## Computed values of formation energy and band gap: crystals that contain sodium

The table lists formation energy and band gap for 9 crystals that contain sodium, calculated with PBE+D3(BJ) in VASP.

| crystal | structure | formation energy (eV/atom) | band gap (eV) |
|---|---|---|---|
| NaSn2 | Fmmm | −0.16 | 0.00 |
| NaMgF3 | cubic perovskite | −3.26 | 6.06 |
| Na2PH2Cl | Pm | −0.64 | 0.00 |
| NaI | I4_1/amd | −1.38 | 2.64 |
| NaBiS2 | P4/mmm | −0.80 | 0.00 |
| BaNaP | P-62m | −0.83 | 0.83 |
| NaGaS2 | P-6m2 | −0.28 | 0.00 |
| NaSn2 | I4/mmm | −0.16 | 0.00 |
| NaSn2 | Fd-3m | 0.00 | 0.00 |

The table shows a tendency for the formation energy to be lower in crystals whose band gap is larger. NaMgF3 has the lowest formation energy in the table, at −3.26 eV/atom. The highest formation energy, 0.00 eV/atom, is found for NaSn2 (Fd-3m). Among the 3 crystals that contain tin, the formation energy averages −0.11 eV/atom. The other crystals average −1.20 eV/atom.